**Calculated effective hole mass and effective electron mass of crystals that contain magnesium**

This table holds calculated values for 8 crystals that contain magnesium. It gives their effective hole mass and effective electron mass. PBEsol+SOC in GPAW 26.7.0 was used. Relaxation of the structures was done earlier, with PBEsol. The column for mean atomic mass follows directly from each formula.

| crystal | hole mass (mₑ) | mean atomic mass (u) | electron mass (mₑ) |
|---|---|---|---|
| Mg2ZnCdTe4 (P-4m2) | 0.236 | 92 | 0.114 |
| MgCd3Se2S2 (Cmm2) | 0.298 | 73 | 0.124 |
| MgSe (rock salt) | 0.330 | 52 | 0.284 |
| MgS (rock salt) | 0.534 | 28 | 0.342 |
| Mg2SeS (P3m1) | 0.631 | 40 | 0.223 |
| CsKMgTe2 (P-4m2) | 0.993 | 90 | 0.245 |
| MgO (rock salt) | 1.000 | 20 | 0.344 |
| MgScSe2I (I-4m2) | 1.148 | 71 | 0.581 |

The effective hole mass is largest for MgScSe2I (1.148 mₑ) and smallest for Mg2ZnCdTe4 (0.236 mₑ). Crystals with a larger effective electron mass mostly have a larger effective hole mass. MgSe is an exception. Its effective electron mass is larger than that of Mg2SeS (0.284 mₑ against 0.223 mₑ). But its effective hole mass is smaller: 0.330 mₑ against 0.631 mₑ. The effective electron mass of MgS is 0.342 mₑ, that of MgO is 0.344 mₑ. These are almost equal. The effective hole mass, however, is 0.534 mₑ for MgS and 1.000 mₑ for MgO. Consider MgO 1.000 mₑ, MgS 0.534 mₑ, MgSe 0.330 mₑ. One element goes down a group from each crystal to the next. The effective hole mass falls every time.